### Table of elastic constant C11 and transverse speed of sound for elemental crystals

Calculations with MEAM in LAMMPS yield the elastic constant C11 and transverse speed of sound for 14 elemental crystals. These values make up the table.

| crystal | C11 (GPa) | transverse speed of sound (km/s) |
|---|---|---|
| Li (hcp) | 21 | 3.13 |
| Mg (fcc) | 52 | 3.24 |
| Al (fcc) | 115 | 3.29 |
| Zr (P6/mmm) | 155 | 2.02 |
| Si (diamond) | 163 | 5.27 |
| Cu (fcc) | 176 | 2.40 |
| Si (P6_3/mmc) | 194 | 6.12 |
| Pd (fcc) | 235 | 2.03 |
| Pd (P6_3/mmc) | 277 | 2.08 |
| Co (fcc) | 279 | 3.16 |
| Co (Fd-3m) | 281 | 3.22 |
| Pt (hcp) | 404 | 1.87 |
| C (diamond) | 642 | 9.06 |
| C (P6_3/mmc) | 895 | 9.18 |

No clear trend links the elastic constant C11 to the transverse speed of sound here. The elastic constant C11 is highest for C (P6_3/mmc) (895 GPa). It is lowest for Li (21 GPa).